A computational survey of distance to the site's neighbours, density of states near the Fermi level and change in volume per atom in point defects in crystals that contain zirconium

For 10 point defects in crystals that contain zirconium, the distance to the site's neighbours, density of states near the Fermi level and change in volume per atom given below were computed with CP2K at the LDA level.

| crystal | crystal structure | defect | mean distance to neighbours (Å) | DOS within 0.4 eV of the Fermi level (states/eV per atom) | change in volume (%) |
|---|---|---|---|---|---|
| Zr2Al4C5 | R-3m | 8.33% Cd | 2.2424 | 0.189 | 2.0 |
| ZrN | rock salt | 25% C | 2.2751 | 0.278 | 1.9 |
| ZrAs | P6_3/mmc | 25% P | 2.5541 | 0.297 | -2.5 |
| ZrTiN2 | Cmmm | 12.5% Sn | 2.1729 | 0.371 | 2.0 |
| Zr3Cu4Si2 | P-62m | 25% As | 2.4742 | 0.394 | 0.5 |
| ZrTi3Si3Ge | Pm | 8.33% Sb, +2.4% biaxial strain in the (001) plane | 2.7395 | 0.474 | 1.0 |
| Zr5Ge3 | P6_3/mcm | 16.7% Ga | 2.9176 | 0.516 | 0.4 |
| Zr4Ge3Sn | P3m1 | 8.33% Sb, +2.4% biaxial strain in the (0001) plane | 2.8270 | 0.760 | 0.7 |
| ZrTi2C | P6_3/mmc | 25% P | 2.3627 | 0.867 | 4.1 |
| Zr2V3Fe | R-3m | 12.5% Sc | 2.9695 | 1.001 | -0.3 |

The data indicate an inverse tendency: where the distance to the site's neighbours is larger, the change in volume per atom is mostly smaller. One departure from the trend concerns ZrTi3Si3Ge with 8.33% Sb and Zr3Cu4Si2 with 25% As: the distance to the site's neighbours of ZrTi3Si3Ge with 8.33% Sb is larger (2.7395 Å versus 2.4742 Å), yet its change in volume per atom (1.0 %) is larger than that of Zr3Cu4Si2 with 25% As (0.5 %). Similarly, Zr5Ge3 with 16.7% Ga and ZrAs with 25% P depart from the trend: although the distance to the site's neighbours of Zr5Ge3 with 16.7% Ga is larger (2.9176 Å compared with 2.5541 Å), its change in volume per atom is larger (0.4 % versus -2.5 %). The mean distance to the site's neighbours is 2.8280 Å for the 3 crystals that contain germanium and 2.4358 Å for all others.